Fermi velocity and density of states near the Fermi level of crystals of three elements

We calculated the Fermi velocity and density of states near the Fermi level of 16 crystals of three elements with PBEsol. The calculations were run in CP2K 2026.2. The results are in the table. The relaxation of the structures was done beforehand, with r2SCAN. The mean atomic mass is fixed by the formula. The calculations do not change it.

```
crystal  structure  mean Fermi velocity (×10⁵ m/s)  DOS within 0.2 eV of the Fermi level (states/eV per atom)  mean atomic mass (u)
AlGaNi2     P4/mmm                            6.87                                                      0.432                    54
Sc2AsS        R-3m                            6.13                                                      0.385                    49
ScNi2Sn    Heusler                            3.75                                                      0.656                    70
NiPtW2        Pmm2                            3.69                                                      0.706                   155
Ta2AlGe       Immm                            5.39                                                      0.476                   115
TiNbC2        R-3m                            6.17                                                      0.318                    41
TaW2C         R-3m                            3.93                                                      0.610                   140
NiPtSi2       P4mm                            5.54                                                      0.264                    77
MgNi2Sn    Heusler                            6.42                                                      0.505                    65
TiNbCu2       P4mm                            3.61                                                      0.528                    67
Sc2AsO        R-3m                            4.38                                                      0.433                    45
Ta2SiGe       Immm                            6.98                                                      0.451                   116
MgTaN2      P4/mmm                            9.58                                                      0.173                    58
W2SiC         R-3m                            5.10                                                      0.549                   102
TaMoC2       P-6m2                            3.64                                                      0.507                    75
IrRuSi2     P4/mmm                            3.55                                                      0.641                    87
```

- There is a trend in the table. Crystals with a higher density of states near the Fermi level tend to have a lower Fermi velocity.
- Compare Ta2SiGe with NiPtSi2. The density of states near the Fermi level is higher for Ta2SiGe (0.451 states/eV per atom) than for NiPtSi2 (0.264 states/eV per atom). But the Fermi velocity of Ta2SiGe (6.98 ×10⁵ m/s) is higher than that of NiPtSi2 (5.54 ×10⁵ m/s).
- In the table, the Fermi velocity ranges from 3.55 ×10⁵ m/s for IrRuSi2 to 9.58 ×10⁵ m/s for MgTaN2. So MgTaN2 has the highest Fermi velocity and IrRuSi2 the lowest Fermi velocity.